**Calculated mean nearest-neighbour distance and density of crystals of three elements**

For 18 crystals of three elements, the mean nearest-neighbour distance and density were calculated with VASP at the PBEsol level and are given in the table.

| crystal | mean nearest-neighbour distance (Å) | density (g/cm³) |
|---|---|---|
| V3Al3N8 (Pm) | 1.81 | 3.4 |
| MgCdF4 (P4/mmm) | 2.21 | 5.1 |
| Mg4TeSe3 (Pm-3m) | 2.79 | 4.4 |
| NaVS2 (C2/m) | 2.50 | 3.4 |
| NbVN2 (P4/mmm) | 2.12 | 7.4 |
| Ag3SbTe4 (C2/m) | 2.84 | 7.8 |
| Ga2Ni6P (P-62m) | 2.29 | 8.5 |
| Li7HfO6 (R3) | 1.92 | 4.0 |
| ReTcB4 (C2/m) | 1.95 | 10.1 |
| K3AgBr4 (Pm-3m) | 3.15 | 3.6 |
| Ti2GaSi (P6_3/mmc) | 2.53 | 4.8 |
| KTaF6 (P4_2/mcm) | 2.00 | 4.1 |
| In2PF (P4/nmm) | 2.53 | 5.6 |
| TiCoGe (P-62m) | 2.44 | 7.5 |
| HfGaAu (half-Heusler) | 2.68 | 12.5 |
| Mg2Zn3O5 (Imm2) | 1.97 | 4.5 |
| LaPb2Bi (P4/mmm) | 3.40 | 10.7 |
| Ca3AsI3 (Pm-3m) | 3.07 | 4.1 |

The mean nearest-neighbour distance is largest for LaPb2Bi (3.40 Å) and smallest for V3Al3N8 (1.81 Å). No clear relation between the density and the mean nearest-neighbour distance can be seen in this table.